# Crystals of space group P3m1: calculated elastic constant C33, density and elastic constant C11

Listed below are the elastic constant C33, density and elastic constant C11 of 10 crystals of space group P3m1. All values were calculated at the PET-OMat-S level, with UPET used throughout.

| crystal | C33 (GPa) | density (g/cm³) | C11 (GPa) |
|---|---|---|---|
| GaIn2BBi4 | 71.9 | 7.063 | 49 |
| MnZnCd2O4 | 148.4 | 5.606 | 131 |
| InCo2Cu | 202.0 | 8.638 | 149 |
| MnZn5O6 | 190.6 | 5.202 | 180 |
| AlGa2Sb3 | 96.2 | 4.892 | 90 |
| Si14GeC | 210.8 | 2.565 | 161 |
| AlGaSbAs | 113.3 | 4.540 | 102 |
| TaCoW | 381.4 | 15.435 | 275 |
| WSnC2 | 190.2 | 9.197 | 175 |
| Mg2SbCl | 58.5 | 3.057 | 6 |

Where the elastic constant C11 is higher, the elastic constant C33 is mostly higher too. MnZn5O6 goes against this: its elastic constant C11 is higher than that of Si14GeC (180 GPa against 161 GPa), yet its elastic constant C33 is lower (190.6 GPa against 210.8 GPa).